## Crystals that contain cadmium: calculated density of states near the Fermi level and maximum zone-centre phonon frequency without LO shift

Calculations with PBEsol in GPAW 26.7.0 provided the density of states near the Fermi level and maximum zone-centre phonon frequency without LO shift of 8 crystals that contain cadmium, which are listed in the table below. The mean atomic mass requires no calculation, since it is determined by the formula alone.

| crystal | DOS within 0.2 eV of the Fermi level (states/eV per atom) | max. phonon at Γ, no LO shift (cm⁻¹) | mean atomic mass (u) |
|---|---|---|---|
| CdPbTe2 (R-3m) | 0.14 | 113.86 | 144 |
| CdAg2 (I4/mmm) | 0.27 | 137.11 | 109 |
| CdAg2Au (Heusler) | 0.28 | 149.61 | 131 |
| Cd2C (antifluorite) | 0.13 | 165.50 | 79 |
| CdO (rock salt) | 0.24 | 255.61 | 64 |
| Li2CdPb (Heusler) | 0.32 | 292.67 | 83 |
| LiCd (CsCl type) | 0.30 | 317.60 | 60 |
| CdSnP2 (P3m1) | 0.17 | 326.39 | 73 |

The highest maximum zone-centre phonon frequency without LO shift in the table belongs to CdSnP2 (326.39 cm⁻¹), the lowest to CdPbTe2 (113.86 cm⁻¹). The mean atomic mass and the maximum zone-centre phonon frequency without LO shift tend to move in opposite directions: where the mean atomic mass is higher, the maximum zone-centre phonon frequency without LO shift is mostly lower. One counterexample is CdAg2Au, whose mean atomic mass of 131 u is higher than that of CdAg2 (109 u). Its maximum zone-centre phonon frequency without LO shift of 149.61 cm⁻¹ is nevertheless higher than the 137.11 cm⁻¹ found for CdAg2.